### A data brief on crystals of space group Cm: density and mean nearest-neighbour distance

Listed here are 9 crystals of space group Cm together with their density and mean nearest-neighbour distance. The values come from PBEsol calculations run in VASP 6.6.1. The mean atomic mass comes from the formula of each crystal rather than from the calculations.

\begin{tabular}{lrrr}
\hline
crystal & mean atomic mass (u) & density (g/cm³) & mean nearest-neighbour distance (Å) \\
\hline
Cu2TeS & 71.69 & 5.92 & 2.2783 \\
Ta3NbAs2P2 & 105.94 & 10.81 & 2.5403 \\
Al2In4AsPN4 & 56.26 & 5.46 & 2.0884 \\
ZnCd2HgSe4 & 100.83 & 6.23 & 2.5439 \\
Al6Ni3PtRu2 & 61.27 & 8.03 & 2.5099 \\
Si3Sn6Pb & 100.37 & 5.50 & 2.5852 \\
AlInP2 & 50.94 & 3.72 & 2.4107 \\
In3SbTe5Se & 118.32 & 6.64 & 2.8608 \\
MnCuTeSe & 81.26 & 7.20 & 2.5837 \\
\hline
\end{tabular}

On the whole, the mean nearest-neighbour distance and the mean atomic mass rise together: a larger mean nearest-neighbour distance mostly goes with a higher mean atomic mass. The trend does not hold for Si3Sn6Pb and Ta3NbAs2P2. Although Si3Sn6Pb has a larger mean nearest-neighbour distance (2.5852 Å versus 2.5403 Å), its mean atomic mass is lower, at 100.37 u compared with 105.94 u. Of all entries, Al2In4AsPN4 shows the smallest mean nearest-neighbour distance, 2.0884 Å, while In3SbTe5Se shows the largest, 2.8608 Å.